# Volume per atom and density: values for crystals that contain tantalum

Calculations with revPBE+D4 in VASP supplied the volume per atom and density shown below for 7 crystals that contain tantalum. The mean atomic mass is not a calculated result but follows directly from the formula.

| crystal | structure | volume per atom (Å³) | density (g/cm³) | mean atomic mass (u) |
|---|---|---|---|---|
| KTaO3 | cubic perovskite | 13.0 | 6.84 | 53.61 |
| TaSi2 | P6_422 | 14.2 | 9.23 | 79.04 |
| TaS2 | CdI2 type | 18.5 | 7.35 | 81.69 |
| TaN | NiAs type | 10.7 | 15.10 | 97.48 |
| TaN | rock salt | 10.6 | 15.31 | 97.48 |
| TaSe2 | CdI2 type | 21.1 | 8.89 | 112.96 |
| Ta2N | CdI2 type | 13.4 | 15.52 | 125.30 |

- At one end of the range stands Ta2N, with a density of 15.52 g/cm³. At the other stands KTaO3, with 6.84 g/cm³.
- Crystals with a higher density tend to have a higher mean atomic mass as well, although the relation is not strict.
- Compared with TaSe2, TaN (NiAs type) has the higher density (15.10 g/cm³ against 8.89 g/cm³) and yet the lower mean atomic mass (97.48 u against 112.96 u).
- The atoms of TaSe2 are heavier than those of TaN (NiAs type), yet TaSe2 is less dense. The explanation is the volume per atom, 21.1 Å³ for TaSe2 and 10.7 Å³ for TaN (NiAs type). Density being mean atomic mass divided by volume per atom, the additional room outweighs the heavier atoms.
- Splitting the table gives a mean density of 15.31 g/cm³ for the 3 crystals that contain nitrogen and of 8.08 g/cm³ for all others.